Calculated data: formation energy, mean nearest-neighbour distance and net spin moment per atom of 7 crystals that contain manganese. Method: PBEsol. Program: GPAW.

```
crystal   structure  formation energy (eV/atom)  mean nearest-neighbour distance (Å)  net moment per atom (μB)
NaMnH4         Cmmm                      0.0869                                 1.73                     0.475
SrMnTeO6       P312                     −1.9027                                 1.98                     0.333
Mn2SeS         P3m1                     −0.2175                                 2.44                     2.450
MnFeCoPt       P4mm                     −0.0431                                 2.50                     2.121
Mn2AuSi      P4/mmm                     −0.1021                                 2.52                     0.000
Mn2InAu      P4/mmm                      0.1163                                 2.73                     0.000
MnPb          P2_13                      0.5401                                 2.79                     1.495
```

No clear trend connects net spin moment per atom with mean nearest-neighbour distance for these crystals.